Computed electron affinity, band gap and ionisation energy for films that contain silver

In the following table, 6 films that contain silver are compared by their electron affinity, band gap and ionisation energy, as calculated with HSE06 in the unnamed plane-wave code. The crystal structures were relaxed beforehand with PBEsol.

| crystal | crystal structure | film | electron affinity (eV) | band gap (eV) | ionisation energy (eV) |
|---|---|---|---|---|---|
| GaAgBrN(11-20) | R3m | 5.0 Å | 4.5 | 1.69 | 6.15 |
| ZrInAgTe3(010) | P2_1/m | 8.2 Å | 4.1 | 1.11 | 5.25 |
| In2CuAgS4(100) | I-4 | 5.6 Å | 4.0 | 1.65 | 5.68 |
| CoAgO2(11-20) | P6_3/mmc | 7.1 Å | 3.9 | 1.81 | 5.69 |
| CuAgI2(11-20) | P3m1 | 10.8 Å | 3.2 | 2.71 | 5.89 |
| Na3LiAgBr2Cl3(100) | Imm2 | 6.0 Å | 3.0 | 2.95 | 5.91 |

Crystals with a larger band gap generally have a higher ionisation energy as well. Against this tendency, the ionisation energy of CuAgI2(11-20) is lower than that of GaAgBrN(11-20), 5.89 eV as opposed to 6.15 eV, even though CuAgI2(11-20) has the larger band gap of the two (2.71 eV as opposed to 1.69 eV).